### Computed values of electron affinity, ionisation energy, band gap and mean nearest-neighbour distance for films with (11-20) faces

For each of 10 films with (11-20) faces, we calculated the electron affinity, ionisation energy, band gap and mean nearest-neighbour distance with PBE, using SIESTA, and the results are collected in the table below.

```
crystal           crystal structure                    film  electron affinity (eV)  ionisation energy (eV)  band gap (eV)  mean nearest-neighbour distance (Å)
Ga2AsN(11-20)                  P3m1                   7.3 Å                   4.319                    4.91           0.59                               2.0719
In3SbP2(11-20)                 P3m1                   6.6 Å                   4.258                    4.91           0.66                               2.6371
CaMg2Bi2(11-20)               P-3m1                   9.5 Å                   3.173                    3.90           0.73                               3.0030
SnGeSiC(11-20)                  R3m                   3.7 Å                   3.949                    4.78           0.83                               2.0409
LaInCu2O4(11-20)                  –  8 Å, In at the surface                   3.795                    5.06           1.27                               1.9445
NaBeAs(11-20)              P6_3/mmc                   9.6 Å                   2.945                    4.42           1.48                               2.4016
Sr2SO(11-20)                   R-3m                   5.9 Å                   1.788                    3.33           1.54                               2.5975
CdS(11-20)                 wurtzite                   8.2 Å                   4.044                    6.06           2.01                               2.5125
LaCuO2(11-20)                     –  8 Å, La at the surface                   1.286                    3.58           2.29                               1.9442
AlN(11-20)                 wurtzite                   9.3 Å                   2.837                    5.85           3.01                               1.8598
```

- The band gap runs against the electron affinity here. In most pairs of crystals, the one with the larger electron affinity has the smaller band gap.
- Look at CdS(11-20) and CaMg2Bi2(11-20) to see that the rule is not strict: CdS(11-20) has a larger electron affinity (4.044 eV against 3.173 eV), but a larger band gap (2.01 eV against 0.73 eV).
- The band gap ranges from 0.59 eV for Ga2AsN(11-20) up to 3.01 eV for AlN(11-20).